Crystals that contain vanadium: volume per atom, maximum atomic spin moment and formation energy

I calculated the volume per atom, maximum atomic spin moment and formation energy for 7 crystals that contain vanadium with PBE+U, using VASP, and put the results in the table below. The values for mean atomic mass follow from the formula alone and weren't calculated.

| crystal | structure | volume per atom (Å³) | max. spin moment of an atom (μB) | mean atomic mass (u) | formation energy (eV/atom) |
|---|---|---|---|---|---|
| Rb2V2Sb2O7 | P-3m1 | 21.12 | 1.83 | 48.33 | −2.09 |
| Na2V3ZnO8 | R-3m | 11.90 | 1.04 | 28.01 | −2.25 |
| V7MnO12F4 | Amm2 | 11.31 | 4.54 | 28.31 | −2.62 |
| CsSr2V3O10 | P4/mmm | 13.67 | 0.00 | 38.81 | −2.66 |
| Sr5V3Cr2O14 | P1 | 13.90 | 2.94 | 38.29 | −2.82 |
| Sr2CaV2O7 | I4/mmm | 12.83 | 0.96 | 35.77 | −2.96 |
| Sr2VP2O9 | Cc | 12.50 | 1.06 | 30.87 | −3.08 |

- Of all the crystals listed, Rb2V2Sb2O7 has the highest formation energy and Sr2VP2O9 the lowest formation energy: −2.09 eV/atom and −3.08 eV/atom, respectively.
- I don't see any clear relation between the formation energy and the maximum atomic spin moment in this table.
- Averaged over the 4 crystals that contain strontium, the formation energy is −2.88 eV/atom, compared with −2.32 eV/atom for the others.